## Crystals of two elements, calculated minimum direct gaps

For 9 crystals of two elements, we calculated the minimum direct gaps with PBE+D3, using GPAW. The results are collected in the table below. We did not relax the structures with the same method: that step was done with PBEsol. No calculation was needed for the mean atomic mass, which is given by the formula.

| crystal | structure | minimum direct gap (eV) | mean atomic mass (u) |
|---|---|---|---|
| SnO2 | P6_222 | 2.06 | 50 |
| AlN | wurtzite | 4.13 | 20 |
| LiCl | rock salt | 6.50 | 21 |
| MgSe | zinc blende | 2.56 | 52 |
| AlAs | zinc blende | 1.98 | 51 |
| BeS2 | Cccm | 1.10 | 24 |
| BeSe | zinc blende | 4.36 | 44 |
| GaAs | zinc blende | 0.53 | 72 |
| SnC | P6_3mc | 0.85 | 65 |

In most cases, the crystal with the larger minimum direct gap has the lower mean atomic mass. Against the tendency, the mean atomic mass of MgSe is higher than that of BeS2 (52 u against 24 u), even though MgSe has the larger minimum direct gap (2.56 eV against 1.10 eV). LiCl has the largest minimum direct gap in the table, 6.50 eV, and GaAs the smallest, 0.53 eV.